Using VASP with r2SCAN, maximum shift of a host atom and outward shift of the neighbours were computed for 10 point defects in crystals that contain silicon, and these values make up the table below.

| crystal | crystal structure | defect | max. shift of a host atom (Å) | mean outward shift of neighbours (Å) |
|---|---|---|---|---|
| SiGe3 | C2/m | Ge vacancy (site 3 of 6), cell of 31 atoms | 2.08 | -0.60 |
| Si3Ge5 | P3m1 | Ge vacancy (site 5 of 5), cell of 31 atoms | 0.32 | -0.08 |
| W2MoSi6 | C222 | W vacancy, cell of 35 atoms | 0.13 | -0.08 |
| Hf3Si3P8 | C2 | P-on-Si antisite (4-fold site), cell of 28 atoms | 0.11 | -0.07 |
| NiSi3P4 | I-42m | Ni-on-Si antisite (site 2 of 2), cell of 32 atoms | 0.06 | -0.05 |
| Mg4SiSnO8 | F-43m | O vacancy (next to 1 Si), cell of 27 atoms | 0.10 | 0.00 |
| CrSi2 | P6_222 | Cr-on-Si antisite, cell of 27 atoms | 0.07 | 0.02 |
| SiSn | Imm2 | Sn-on-Si antisite, cell of 32 atoms | 0.36 | 0.17 |
| LaAlSi | I4_1md | La-on-Al antisite, cell of 30 atoms | 0.26 | 0.19 |
| Mg2SiGeN4 | I-4 | Si vacancy, cell of 39 atoms | 0.36 | 0.35 |

If the crystals are sorted by outward shift of the neighbours, the maximum shift of a host atom column does not follow in any clear way. If only the 3 crystals that contain germanium are taken, the mean maximum shift of a host atom is 0.92 Å. Without them it is 0.16 Å. The maximum shift of a host atom ranges from 0.06 Å for the Ni-on-Si antisite in NiSi3P4 up to 2.08 Å for the Ge vacancy in SiGe3.